Results for crystals that contain tellurium: minimum direct gaps

For 9 crystals that contain tellurium, the table gives the minimum direct gaps calculated with r2SCAN+D3(BJ) in GPAW. All calculations start from structures relaxed with PBE. The mean atomic mass is not a calculated result but follows from the formula.

\begin{tabular}{lrr}
\hline
crystal & mean atomic mass (u) & minimum direct gap (eV) \\
\hline
KNaTe2H2 (Pm) & 53.22 & 2.7 \\
Zn2BeTeS2 (Imm2) & 55.25 & 1.8 \\
MgZn3Te4 (P3m1) & 91.36 & 1.7 \\
ZnTe (wurtzite) & 96.49 & 1.7 \\
MgZn2CdTe4 (P3m1) & 97.23 & 1.5 \\
Zn3PbTe4 (P3m1) & 114.22 & 1.5 \\
Zn3CdTe4 (P3m1) & 102.37 & 1.3 \\
KAuTe5 (Ibam) & 124.87 & 0.7 \\
Cd4TeSe3 (P3m1) & 101.77 & 0.5 \\
\hline
\end{tabular}

- Crystals with a larger minimum direct gap mostly have a lower mean atomic mass.
- Zn3PbTe4 and Cd4TeSe3 go against this tendency. The minimum direct gap of Zn3PbTe4 is larger (1.5 eV against 0.5 eV), but its mean atomic mass is higher (114.22 u against 101.77 u).
- A mean minimum direct gap of 1.1 eV is found for the 3 crystals that contain cadmium, against 1.7 eV for the others.
- With 2.7 eV, KNaTe2H2 has the largest minimum direct gap listed, while Cd4TeSe3 has the smallest at 0.5 eV.